Crystals that contain cadmium and their effective electron mass, formation energy and minimum direct gap

We ran PBEsol calculations in GPAW 26.7.0 on 16 crystals that contain cadmium, and what you see in the table are the resulting effective electron mass, formation energy and minimum direct gap.

```
crystal       structure  electron mass (mₑ)  formation energy (eV/atom)  minimum direct gap (eV)
Cd2SeS               Cm                0.08                       -0.60                      0.7
VCdBiO6             P-1                0.95                       -1.44                      0.9
ZnCdSi2S6            R3                0.57                       -0.59                      1.5
MgZn4CdTe6           C2                0.09                       -0.46                      1.2
Mg2CdHgTe4           Cm                0.10                       -0.54                      1.0
Mg2Cd3Te3Se2         Cm                0.11                       -0.67                      1.1
MnCrCdO4           C2/c                1.62                       -1.60                      0.6
Cd6Te5Se             Cm                0.05                       -0.40                      0.6
In2CdGeO6            R3                0.16                       -1.56                      1.2
HfCd2GeO6            R3                0.28                       -2.01                      2.1
MgZnCd2O4            Pm                0.14                       -1.52                      0.5
Cd4TeS3              Cm                0.09                       -0.54                      0.4
Mg2ZnCdS4            Cm                0.19                       -1.07                      2.0
In2CdTe4            I-4                0.08                       -0.32                      0.8
Zn2Cd2Se3S           Pm                0.09                       -0.62                      0.9
Mg3Cd4Te6Se          Cm                0.12                       -0.60                      1.2
```

Among these crystals, MnCrCdO4 has the largest effective electron mass, 1.62 mₑ, while Cd6Te5Se has the smallest, 0.05 mₑ. There's a tendency here in the other direction. Where the effective electron mass is larger, the formation energy is usually lower. If you compare ZnCdSi2S6 with Mg2Cd3Te3Se2, it goes against the trend. ZnCdSi2S6 has the larger effective electron mass (0.57 mₑ against 0.11 mₑ), and still its formation energy (-0.59 eV/atom) is higher than that of Mg2Cd3Te3Se2 (-0.67 eV/atom).